## Aluminium-doped crystals: change in volume per atom, substitution energy and distance to the site's neighbours

The table below lists the change in volume per atom, substitution energy and distance to the site's neighbours of 12 aluminium-doped crystals. I calculated all values with MACE-MPA-0 in MACE.

| crystal | crystal structure | defect | change in volume (%) | substitution energy (eV) | mean distance to neighbours (Å) |
|---|---|---|---|---|---|
| HgTe | P3_221 | Al-doped, cell of 24 atoms | −1.30 | −0.6 | 2.6610 |
| BaSn3S4 | Pm | Al-doped, cell of 32 atoms | −0.07 | −0.5 | 2.2174 |
| Zn3N2 | Ia-3 | Al-doped, cell of 40 atoms | −0.32 | −2.1 | 1.9361 |
| MgZn5Se3S3 | P3m1 | Al-doped, cell of 36 atoms | −0.18 | −0.1 | 2.3935 |
| TaSi3Ge2C2 | Cm | Al-doped, cell of 24 atoms | 1.07 | 0.0 | 1.9784 |
| HfPtSi | Pnma | Al-doped, cell of 24 atoms | 0.82 | 0.4 | 2.6985 |
| GeSn5 | Cm | Al-doped, cell of 24 atoms | −1.45 | 0.2 | 2.6975 |
| CdZnS2 | R3m | Al-doped, cell of 32 atoms | 0.26 | −0.1 | 2.3332 |
| Fe2CoGe | F-43m | Al-doped, cell of 32 atoms | −0.10 | −0.7 | 2.4999 |
| CaZnC2O6 | R-3 | Al-doped, cell of 40 atoms | 2.28 | −0.8 | 1.7755 |
| Ga2CuSiN4 | P-6m2 | Al-doped, cell of 32 atoms | 1.37 | −0.5 | 1.9959 |
| La5Pb3 | P6_3/mcm | Al-doped, cell of 32 atoms | −0.83 | 1.0 | 3.5237 |

If I sort the table by distance to the site's neighbours, Al-doped La5Pb3 comes out on top at 3.5237 Å and Al-doped CaZnC2O6 at the bottom at 1.7755 Å. Crystals with a higher substitution energy mostly turn out to have a larger distance to the site's neighbours as well. The rule does not hold for Al-doped TaSi3Ge2C2 compared with Al-doped HgTe. Its substitution energy is higher (0.0 eV versus −0.6 eV), but its distance to the site's neighbours is smaller (1.9784 Å versus 2.6610 Å). Averaging the distance to the site's neighbours gives 2.1096 Å for the 4 crystals that contain zinc and 2.5340 Å for all the others.

The defects carry no charge, and their energies refer to atoms exchanged with the pure elements.